## Computed maximum shift of a host atom, defect formation energy and outward shift of the neighbours of point defects in crystals that contain tellurium

We calculated maximum shift of a host atom, defect formation energy and outward shift of the neighbours for 10 point defects in crystals that contain tellurium. The method was MACE-MPA-0+D3(BJ). The program was MACE 0.3.16. The results are listed below.

```
crystal        crystal structure                                                                        defect  max. shift of a host atom (Å)  defect formation energy (eV)  mean outward shift of neighbours (Å)
GeSb2Te2Se2                    –                      Te-on-Se antisite (3-fold site), sheet, cell of 28 atoms                          0.059                           0.2                                  0.04
Mo2TeSe2S                   P3m1  Te-on-S antisite, +1.6% biaxial strain in the (0001) plane, cell of 24 atoms                          0.101                           0.9                                  0.07
WMoTeS3                     Imm2                                            S-on-Te antisite, cell of 24 atoms                          0.125                          −1.5                                 −0.08
Zn3Cd3TeSe3S2               P31m                                           Te-on-Se antisite, cell of 36 atoms                          0.161                           0.5                                  0.13
ScBiTeO2                    Fmm2           Sc vacancy, −2% biaxial strain in the (110) plane, cell of 24 atoms                          0.176                           6.8                                  0.12
BiSbTe2Se                    R3m                          Sb vacancy (next to 3 Se and 3 Te), cell of 29 atoms                          0.189                           1.2                                  0.07
BiSb5Te9                    P3m1                                    Sb vacancy (site 3 of 5), cell of 44 atoms                          0.240                           1.1                                 −0.09
Cd2TeSe                      R3m                          Cd vacancy (next to 1 Se and 3 Te), cell of 31 atoms                          0.344                           1.5                                 −0.32
Sb2TeSe                     P3m1                                    Se vacancy (site 3 of 3), cell of 35 atoms                          0.358                           1.8                                 −0.26
Zn2HgTe2Se                  P3m1                                           Te-on-Hg antisite, cell of 24 atoms                          0.898                           1.4                                  0.04
```

The maximum shift of a host atom ranges from 0.059 Å for the Te-on-Se antisite in GeSb2Te2Se2 to 0.898 Å for the Te-on-Hg antisite in Zn2HgTe2Se. Crystals with a larger maximum shift of a host atom mostly have a higher defect formation energy as well. The Te-on-Hg antisite in Zn2HgTe2Se and the Sc vacancy in ScBiTeO2 run against this tendency. The maximum shift of a host atom of the Te-on-Hg antisite in Zn2HgTe2Se is larger, at 0.898 Å against 0.176 Å. Yet its defect formation energy is lower, at 1.4 eV against 6.8 eV. The defects carry no charge. Atoms added or removed are taken from or given to the pure elements.